## Crystals of space group R3m that contain silver: elastic constant C12, elastic constant C13, elastic constant C11 and lattice parameter a

This entry collects 11 crystals of space group R3m that contain silver. For each one I list the elastic constant C12, elastic constant C13, elastic constant C11 and lattice parameter a, calculated in LAMMPS at the EAM level.

| crystal | C12 (GPa) | C13 (GPa) | C11 (GPa) | a (Å) |
|---|---|---|---|---|
| Al2CuAg2 | 85.46 | 74 | 163 | 2.8350 |
| Al3CuAg | 82.43 | 73 | 156 | 2.8262 |
| Al2CuAg | 88.57 | 78 | 166 | 2.8178 |
| Al3NiAg | 81.38 | 69 | 159 | 2.8113 |
| Al2CoAg | 91.50 | 78 | 185 | 2.7871 |
| Al2Cu2Ag | 90.57 | 79 | 174 | 2.7761 |
| AlCu2Ag | 91.58 | 85 | 167 | 2.7670 |
| AlCu3Ag | 86.09 | 78 | 157 | 2.7362 |
| CoCu2Ag2 | 99.09 | 89 | 189 | 2.7353 |
| CoCu2Ag | 101.33 | 92 | 183 | 2.6729 |
| Co2Cu2Ag | 103.01 | 89 | 197 | 2.6379 |

I get the smallest lattice parameter a for Co2Cu2Ag (2.6379 Å) and the largest lattice parameter a for Al2CuAg2 (2.8350 Å). Where the lattice parameter a is larger, the elastic constant C13 is usually lower. The rule is not strict. Al2CuAg2 and Al3NiAg do not fit the trend: lattice parameter a 2.8350 Å against 2.8113 Å, yet elastic constant C13 74 GPa against 69 GPa, so the elastic constant C13 of Al2CuAg2 is higher. The 8 crystals that contain aluminium have a mean lattice parameter a of 2.7946 Å, the others one of 2.6820 Å.